**Computed values of lattice parameter b, transverse speed of sound, Young's modulus and minimum optical phonon frequency for crystals of space group Pc**

The table lists the lattice parameter b, transverse speed of sound, Young's modulus and minimum optical phonon frequency of 7 crystals of space group Pc, as calculated with PBEsol in VASP.

```
crystal,b (Å),transverse speed of sound (km/s),Young's modulus (GPa),min. optical phonon at Γ (cm⁻¹)
Ag4TeSe,4.34,1.31,41.5,33
ZrGeO4,4.93,3.81,228.4,108
HfWN2O2,5.03,3.29,303.9,119
ScTaO4,5.07,3.63,249.5,131
LuTaO4,5.08,2.69,183.2,94
Ru2SnSeS2,6.02,3.29,201.2,100
Zn2GeSnN4,6.58,3.53,204.5,108
```

Crystals with a higher Young's modulus tend to have a higher minimum optical phonon frequency as well. Against this trend, the minimum optical phonon frequency of HfWN2O2 (119 cm⁻¹) is lower than that of ScTaO4 (131 cm⁻¹), even though the Young's modulus of HfWN2O2 (303.9 GPa) is higher than that of ScTaO4 (249.5 GPa).